Calculated gap between filled and empty levels and defect formation energy for sulfur vacancies

The table lists gap between filled and empty levels and defect formation energy for 16 sulfur vacancies. We compute every value with PBEsol, running Quantum ESPRESSO.

| crystal | crystal structure | defect | gap between filled and empty levels (eV) | defect formation energy (eV) |
|---|---|---|---|---|
| TiSn3S8 | R-3m | S vacancy (next to 3 Sn), cell of 23 atoms | 0.11 | 1.116 |
| SnS2 | – | S vacancy, sheet, cell of 35 atoms | 0.66 | 1.136 |
| HfSnS4 | Imma | S vacancy (next to 1 Hf and 2 Sn), cell of 23 atoms | 0.23 | 1.288 |
| Sb2TeSeS | – | S vacancy, sheet, cell of 34 atoms | 0.27 | 1.406 |
| Pb3SeS2 | P-3m1 | S vacancy, cell of 23 atoms | 0.00 | 2.073 |
| Cd2HgS3 | P3m1 | S vacancy (site 4 of 6), cell of 35 atoms | 0.50 | 2.102 |
| ZnCu2GeS4 | I-42m | S vacancy, cell of 31 atoms | 0.48 | 2.159 |
| Ge5Te3S2 | Cm | S vacancy (site 1 of 2), cell of 29 atoms | 0.00 | 2.232 |
| Cd3SeS2 | P31m | S vacancy (site 2 of 2), cell of 35 atoms | 1.41 | 2.506 |
| Cd4Te2SeS | Pmm2 | S vacancy, cell of 31 atoms | 1.07 | 2.555 |
| Zn3Cd2S5 | R3m | S vacancy (site 2 of 5), cell of 29 atoms | 1.33 | 3.248 |
| WSeS | – | S vacancy, sheet, cell of 35 atoms | 1.33 | 3.267 |
| Zn2CdSeS2 | P3m1 | S vacancy (next to 1 Cd and 3 Zn), cell of 23 atoms | 1.17 | 3.298 |
| Al2PbS4 | Cccm | S vacancy (site 2 of 2), cell of 27 atoms | 1.71 | 3.314 |
| ZnS | P6_3mc | S vacancy (site 3 of 4), cell of 47 atoms | 1.98 | 3.667 |
| Mg4Se3S | Pm | S vacancy, cell of 31 atoms | 1.90 | 4.205 |

The table shows a clear tendency. Crystals whose defect formation energy is higher mostly have a gap between filled and empty levels that is larger too. Not every pair follows it. The S vacancy in Ge5Te3S2 has a defect formation energy of 2.232 eV and the S vacancy in SnS2 one of 1.136 eV, but the gap between filled and empty levels of the S vacancy in Ge5Te3S2 is 0.00 eV, which is smaller than the 0.66 eV of the S vacancy in SnS2. We get a mean gap between filled and empty levels of 0.33 eV for the 3 crystals that contain tin and 1.01 eV for all the others.

We treat all defects as neutral, and we take their energies for atoms exchanged with the pure elements.